# A table of crystals that contain mercury with density and volume per atom

Here are 9 crystals that contain mercury. We calculated their density and volume per atom with Stillinger-Weber, using LAMMPS 22 Jul 2025. Everything is calculated except the mean atomic mass. That one you read off the formula.

| crystal | density (g/cm³) | mean atomic mass (u) | volume per atom (Å³) |
|---|---|---|---|
| Cd2Hg6Te6SeS (Pm) | 7.5 | 144 | 31.76 |
| CdHg3Te3S (R3m) | 7.5 | 141 | 31.38 |
| Hg4TeSeS2 (Pmm2) | 8.0 | 134 | 27.80 |
| CdHg3Se4 (Cm) | 7.6 | 129 | 28.03 |
| Cd3HgTe3S (Imm2) | 6.3 | 119 | 31.47 |
| Zn3Hg3TeSe5 (P31m) | 7.0 | 110 | 26.28 |
| CdHg2S3 (P3m1) | 6.7 | 102 | 25.03 |
| Zn3HgSe2S2 (Cm) | 5.7 | 77 | 22.63 |
| Zn2Cd2HgS5 (Cm) | 5.2 | 72 | 22.77 |

Now compare the mean atomic mass with the volume per atom. A higher mean atomic mass mostly comes with a larger volume per atom. But look at Hg4TeSeS2 and Cd3HgTe3S. Hg4TeSeS2 has the higher mean atomic mass, 134 u against 119 u. Yet its volume per atom is smaller: 27.80 Å³ against 31.47 Å³. Now group them. Crystals that contain zinc: 3 of them, mean volume per atom 23.89 Å³. All the others: mean volume per atom 29.25 Å³.

A caveat. Not all of these crystals may be makeable. This kind of calculation does not say. Some are known only on paper.